The table below lists the volume per atom, band gap and density of 8 crystals that contain magnesium, calculated with PBEsol in the unnamed plane-wave code. No calculation is needed for the mean atomic mass, which is fixed by the formula of each crystal.

```
crystal,structure,volume per atom (Å³),band gap (eV),mean atomic mass (u),density (g/cm³)
MgZn3O4,Pm,11.80,1.2,36,5.00
MgHfTiO5,Amm2,12.26,3.1,41,5.60
CaMgZnO3,P3m1,13.56,1.9,30,3.63
CaMg2S3,P-3m1,18.98,2.7,31,2.70
MgSiP2,I-42d,20.71,1.1,29,2.29
LiMg14Sn,Amm2,22.19,0.0,29,2.18
NaMgGe,P4/nmm,23.34,0.0,40,2.84
SrMg2Ag,P4/mmm,25.38,0.0,61,3.99
```

A larger volume per atom mostly goes together with a smaller band gap in this table. A counterexample is given by CaMg2S3 and MgZn3O4. Although CaMg2S3 has the larger volume per atom (18.98 Å³ against 11.80 Å³), a larger band gap is obtained for it (2.7 eV against 1.2 eV). When only the 3 crystals that contain oxygen are considered, the mean band gap is 2.1 eV. The rest average 0.8 eV.